We consider 9 crystals of four elements. Their mean nearest-neighbour distance, formation energy and density were computed in MACE at the MACE-MPA-0+D3(BJ) level and are listed below.

```
crystal	structure	mean nearest-neighbour distance (Å)	formation energy (eV/atom)	density (g/cm³)
Cs2Zn3N2O	P6/mmm	2.42	-0.02	3.70
Al2GaBP4	Pm	2.18	-0.31	3.00
Li2Mg2CO	R3m	2.15	-0.81	2.29
In8SiGeO16	P-1	1.98	-1.80	6.09
Mg2GeSnO6	C2/m	1.99	-2.23	5.51
Zr2HfGeO8	P-4m2	2.01	-3.06	6.99
BaZr2PbO6	Amm2	2.20	-3.06	6.88
RbScHf2O6	Amm2	2.10	-3.32	6.93
Sr2ZrHfO6	Pmna	2.17	-3.57	6.45
```

An inverse trend is visible. Crystals with a higher density mostly show a lower formation energy. Compare Zr2HfGeO8 and Sr2ZrHfO6. The density of Zr2HfGeO8 is higher, at 6.99 g/cm³ against 6.45 g/cm³. Yet its formation energy is higher: −3.06 eV/atom against −3.57 eV/atom. Another exception appears when Cs2Zn3N2O is compared with Li2Mg2CO. Cs2Zn3N2O has a higher density (3.70 g/cm³ against 2.29 g/cm³). Its formation energy is still higher (−0.02 eV/atom against −0.81 eV/atom).